Crystals that contain rhenium: density, basal-plane Drude plasma energy, density of states near the Fermi level and basal-plane product of resistivity and mean free path

Below are the density, basal-plane Drude plasma energy, density of states near the Fermi level and basal-plane product of resistivity and mean free path of 8 crystals that contain rhenium, each obtained from a PBEsol calculation in the unnamed code.

```
crystal,structure,density (g/cm³),basal-plane Drude plasma energy (eV),DOS within 0.2 eV of the Fermi level (states/eV per atom),basal-plane product of resistivity and mean free path (×10⁻¹⁶ Ω m²)
NbRe2,I4/mmm,16.596,8.29,0.760,5.4
TaRe,P4/nmm,19.076,5.45,0.647,9.2
Ga2Re,P6_3/mmc,11.408,3.82,0.345,17.3
ReC2,P6_3/mmc,12.331,7.22,0.397,6.9
ReB2,P6_3/mmc,12.794,4.56,0.210,17.3
TiTaRe2,P4mm,16.210,6.02,0.494,9.5
ReB2,R-3m,13.066,6.40,0.273,8.6
Pt3Re,I4/mmm,21.723,6.64,0.653,6.6
```

Ga2Re sits at the bottom in density with 11.408 g/cm³. Pt3Re sits at the top with 21.723 g/cm³. A higher density mostly goes with a higher density of states near the Fermi level in this table. Compare ReB2 (P6_3/mmc) and Ga2Re: density 12.794 g/cm³ against 11.408 g/cm³, density of states near the Fermi level 0.210 states/eV per atom against 0.345 states/eV per atom. Despite the higher density, ReB2 (P6_3/mmc) has the lower density of states near the Fermi level.